### Maximum shift of a host atom and defect formation energy: results for point defects in crystals that contain scandium

The table below lists maximum shift of a host atom and defect formation energy for 8 point defects in crystals that contain scandium, calculated with rev-vdW-DF2 in VASP.

| crystal | crystal structure | defect | max. shift of a host atom (Å) | defect formation energy (eV) |
|---|---|---|---|---|
| Sc2MnGeTe5 | P3m1 | Te vacancy (site 3 of 5), cell of 35 atoms | 0.12 | 3.21 |
| Sc2SnTe4 | R-3m | Sc-on-Sn antisite, cell of 28 atoms | 0.14 | −1.41 |
| ScGeSbSe4 | R3m | Se vacancy (next to 3 Sc), cell of 27 atoms | 0.28 | 3.81 |
| ScB7N8 | Cm | N vacancy (site 4 of 8), cell of 47 atoms | 0.92 | 5.99 |
| Sc2GaAuTe5 | P3m1 | Te vacancy (site 3 of 5), cell of 35 atoms | 0.15 | 1.61 |
| ScGe2SbTe5 | P3m1 | Sb vacancy, cell of 35 atoms | 0.21 | 1.25 |
| ScAlCl6 | R3 | Cl-on-Al antisite, cell of 32 atoms | 0.50 | 8.39 |
| Sc2Ge2Te5 | P-3m1 | Ge-on-Sc antisite, cell of 36 atoms | 0.28 | 2.80 |

Defect formation energy and maximum shift of a host atom tend to rise together: where defect formation energy is higher, maximum shift of a host atom is usually larger. The tendency does not hold for the Te vacancy in Sc2MnGeTe5 and the Sb vacancy in ScGe2SbTe5. With defect formation energy values of 3.21 eV and 1.25 eV, the maximum shift of a host atom of the Te vacancy in Sc2MnGeTe5 is smaller: 0.12 Å against 0.21 Å. At the top of the maximum shift of a host atom range is the N vacancy in ScB7N8 with 0.92 Å. At the bottom is the Te vacancy in Sc2MnGeTe5 with 0.12 Å. Defect energies are given for neutral defects, with atoms exchanged with the pure elements.